We collect here the effective hole mass, effective electron mass and band gap of 7 crystals of three elements. Each value was computed with r2SCAN+SOC using VASP. The atomic positions and cell shapes had been optimised with PBEsol in advance.

| crystal | hole mass (mₑ) | electron mass (mₑ) | band gap (eV) |
|---|---|---|---|
| GdLuO3 (P3m1) | 0.998 | 2.6 | 4.29 |
| ScAl2N3 (P3m1) | 1.780 | 1.1 | 3.41 |
| SnSiO3 (R3m) | 0.428 | 0.3 | 1.53 |
| CdPbSe2 (P-4m2) | 0.644 | 0.3 | 0.99 |
| B2PN (P-4m2) | 0.307 | 0.3 | 0.59 |
| ScGaN2 (P3m1) | 2.300 | 0.2 | 2.63 |
| ZnCdSe2 (P-4m2) | 0.243 | 0.1 | 1.24 |

The data show a tendency for the effective hole mass and the band gap to move together. A crystal with a larger effective hole mass mostly has a larger band gap. The trend does not hold for ScGaN2 relative to GdLuO3. The effective hole mass is larger for ScGaN2 (2.300 mₑ) than for GdLuO3 (0.998 mₑ). The band gap of ScGaN2 (2.63 eV) is nonetheless smaller than that of GdLuO3 (4.29 eV). At 4.29 eV, the band gap of GdLuO3 is the largest in the set. At 0.59 eV, that of B2PN is the smallest.